The table below lists the longitudinal speed of sound, formation energy and minimum optical phonon frequency of 10 crystals that contain lutetium, calculated with MACE-MPA-0 in MACE. The mean atomic mass is given by the formula alone, so it is not a calculated result.

```
crystal            mean atomic mass (u)  longitudinal speed of sound (km/s)  formation energy (eV/atom)  min. optical phonon at Γ (cm⁻¹)
LuScSi2O7 (C2)                       35                                 7.2                     -3.3948                            117.5
LuScTi2O6 (P-3m1)                    41                                 6.7                     -3.3491                             69.5
Lu2Zr2O7 (Fd-3m)                     59                                 6.1                     -3.5731                            -37.9
Lu2In3N5 (Immm)                      76                                 5.7                     -0.6422                             86.3
Lu3Y3Ta2O14 (C2)                     63                                 5.7                     -3.5977                             62.1
Lu2TaNbO8 (C2)                       63                                 5.4                     -3.3801                             99.9
La2LuAlO6 (R3)                       58                                 5.4                     -3.4157                            117.7
Rb2LaLuS4 (C2/m)                     77                                 4.0                     -1.8590                             62.8
LaLuSe3 (Pnma)                      110                                 3.7                     -1.9564                             23.3
LuGaGe (P-6m2)                      106                                 3.6                     -0.4803                            -72.4
```

The longitudinal speed of sound ranges from 3.6 km/s for LuGaGe to 7.2 km/s for LuScSi2O7. Looking down the columns, the crystals with the higher longitudinal speed of sound usually have the lower mean atomic mass. This does not hold for Lu2In3N5 and La2LuAlO6. Although Lu2In3N5 has a higher longitudinal speed of sound, 5.7 km/s against 5.4 km/s, its mean atomic mass of 76 u is higher than the 58 u of La2LuAlO6. If you separate the 6 crystals that contain oxygen from the others, the mean longitudinal speed of sound comes to 6.1 km/s for them and 4.2 km/s for the rest.

The table lists imaginary phonon frequencies as negative numbers. Any such entry shows that the crystal is not stable in the structure used.